Calculated band gap, lattice parameter b, formation energy and lattice parameter c for crystals of space group Pmmn that contain bromine

This entry records band gap, lattice parameter b, formation energy and lattice parameter c for 7 crystals of space group Pmmn that contain bromine. None of the values are measured: each comes from a rev-vdW-DF2 calculation in VASP.

| crystal | band gap (eV) | b (Å) | formation energy (eV/atom) | c (Å) |
|---|---|---|---|---|
| CrSBr | 0.26 | 4.7079 | -0.901 | 7.98 |
| TiBrO | 0.00 | 4.0203 | -2.392 | 7.96 |
| RhSBr | 0.00 | 4.6311 | -0.624 | 7.95 |
| BiSBr | 1.39 | 5.5940 | -0.694 | 7.93 |
| CoSBr | 0.00 | 4.3944 | -0.617 | 7.84 |
| GaSBr | 1.36 | 5.0862 | -0.799 | 7.66 |
| NiSBr | 0.00 | 4.7265 | -0.520 | 7.49 |

Where the formation energy is higher, the lattice parameter c is mostly smaller, though not in every case. Compare RhSBr and GaSBr. Although RhSBr has the higher formation energy (-0.624 eV/atom, with -0.799 eV/atom for GaSBr), its lattice parameter c is larger, at 7.95 Å against 7.66 Å. The lattice parameter c is largest for CrSBr (7.98 Å) and smallest for NiSBr (7.49 Å).